For 10 crystals of space group P4_2/nmc, the table gives the density and volume per atom. The calculations used PET-OMAD-S as implemented in UPET 0.3.1. The mean atomic mass is not a calculated result. It follows from the formula.

```
crystal	mean atomic mass (u)	density (g/cm³)	volume per atom (Å³)
ZrSe2	83	5.9	23.303
HfSe2	112	8.1	23.093
TiSe2	69	5.5	20.556
ZrS2	52	4.3	20.052
Zn3P2	52	4.8	17.906
SnO2	50	7.3	11.431
ZrO2	41	6.2	11.083
HfO2	70	10.7	10.867
TiO2	27	4.6	9.636
Li6ZnO4	16	2.9	8.864
```

At 23.303 Å³, the volume per atom of ZrSe2 is the largest in the set. The volume per atom of Li6ZnO4 is the smallest, at 8.864 Å³. The volume per atom tends to be larger in crystals whose mean atomic mass is higher. HfO2 and ZrS2 go against this tendency. The mean atomic mass of HfO2 is higher (70 u against 52 u), yet its volume per atom is smaller (10.867 Å³ against 20.052 Å³).